For this exercise we computed the elastic constant C11 and Young's modulus of 10 crystals that contain iodine with PBEsol, using Quantum ESPRESSO, and collected the results in the following table. Unlike the other columns, the mean atomic mass was not calculated but simply follows from the formula of each crystal.

| crystal | mean atomic mass (u) | C11 (GPa) | Young's modulus (GPa) |
|---|---|---|---|
| ScCu2IN2 (P-6m2) | 54.5 | 194.63 | 116.4 |
| Ca2SbI (R-3m) | 82.2 | 54.37 | 40.6 |
| AgI (rock salt) | 117.4 | 74.60 | 38.3 |
| La2I3Br3 (P-6) | 112.3 | 40.11 | 37.9 |
| CsSnI3 (cubic perovskite) | 126.5 | 44.93 | 21.6 |
| RbI (CsCl type) | 106.2 | 30.17 | 19.8 |
| AgI (zinc blende) | 117.4 | 39.14 | 18.3 |
| Cs2IBr (Heusler) | 118.2 | 27.02 | 17.8 |
| NaPbI3 (cubic perovskite) | 122.2 | 43.30 | 16.6 |
| LiI (wurtzite) | 66.9 | 22.31 | 12.6 |

The Young's modulus is highest for ScCu2IN2, at 116.4 GPa, and lowest for LiI, at 12.6 GPa. Crystals with a higher elastic constant C11 tend to have a higher Young's modulus as well. Not every pair follows the trend. Compare NaPbI3 and RbI: the elastic constant C11 is 43.30 GPa for NaPbI3 and 30.17 GPa for RbI, while the Young's modulus is 16.6 GPa and 19.8 GPa, so here the Young's modulus is lower for the crystal whose elastic constant C11 is higher.